In the following table, 8 crystals of space group Cmme are compared by their volume per atom and density of states near the Fermi level. These values come from calculations with PBEsol in GPAW.

```
crystal   volume per atom (Å³)  DOS within 0.2 eV of the Fermi level (states/eV per atom)
InAuO                     19.7                                                        0.1
Zn3AsP                    18.7                                                        0.2
Al2CuRu                   13.2                                                        0.5
KMnFeAs2                  19.1                                                        0.6
TaW                       16.6                                                        0.7
Cu3Rh                     12.3                                                        0.7
FeMo                      13.3                                                        0.8
MnFe2                     10.9                                                        1.3
```

Among these crystals, the density of states near the Fermi level is highest for MnFe2 (1.3 states/eV per atom) and lowest for InAuO (0.1 states/eV per atom). On the whole, the volume per atom tends to be smaller where the density of states near the Fermi level is higher.

TaW and Al2CuRu go against this tendency. TaW has the higher density of states near the Fermi level of the two (0.7 states/eV per atom against 0.5 states/eV per atom), but its volume per atom (16.6 Å³) is larger than that of Al2CuRu (13.2 Å³). The mean density of states near the Fermi level is 0.9 states/eV per atom for the 3 crystals that contain iron and 0.4 states/eV per atom for the others.